### Elastic constant C33, density of states near the Fermi level and Young's modulus for crystals that contain sulfur: calculated values

The table below lists elastic constant C33, density of states near the Fermi level and Young's modulus for 12 crystals that contain sulfur, all calculated with rVV10 in the unnamed code.

```
crystal           C33 (GPa)  DOS within 0.2 eV of the Fermi level (states/eV per atom)  Young's modulus (GPa)
CdGeS2 (P4/mmm)       136.5                                                       0.07                  92.85
CdPbS2 (P4/mmm)       123.7                                                       0.14                  74.68
CdSnS2 (P4/mmm)       121.7                                                       0.18                  75.10
Ga2CoS4 (P-3m1)        62.3                                                       0.24                  57.76
NbFeS4 (P-6m2)         56.7                                                       0.70                  52.26
ReTeS (R3m)            54.7                                                       0.87                  44.37
NbS2 (P6_3/mmc)        52.2                                                       0.96                  54.22
HfMoS4 (P-6m2)         51.6                                                       0.22                  59.80
NiS2 (P6_3mc)          49.6                                                       0.39                  60.66
NbSbS4 (P-6m2)         45.3                                                       0.72                  41.91
Pt2TeSe2S (P3m1)       41.8                                                       0.33                  74.78
In2Ge2S5 (P-3m1)       41.0                                                       0.22                  48.68
```

For the Young's modulus, the extremes are CdGeS2 (92.85 GPa) and NbSbS4 (41.91 GPa). As a rule, crystals with a higher density of states near the Fermi level here have a lower Young's modulus, though not every pair follows it. The tendency does not hold for NiS2 compared with In2Ge2S5. Although the density of states near the Fermi level of NiS2 is higher, at 0.39 states/eV per atom against 0.22 states/eV per atom, its Young's modulus of 60.66 GPa is higher than the 48.68 GPa of In2Ge2S5. Among the crystals that contain cadmium, 3 in number, the mean Young's modulus is 80.88 GPa. For the other crystals it is 54.94 GPa. In the series CdGeS2 92.85 GPa, CdSnS2 75.10 GPa, CdPbS2 74.68 GPa, only one element changes, moving down its group, and the Young's modulus falls at every step.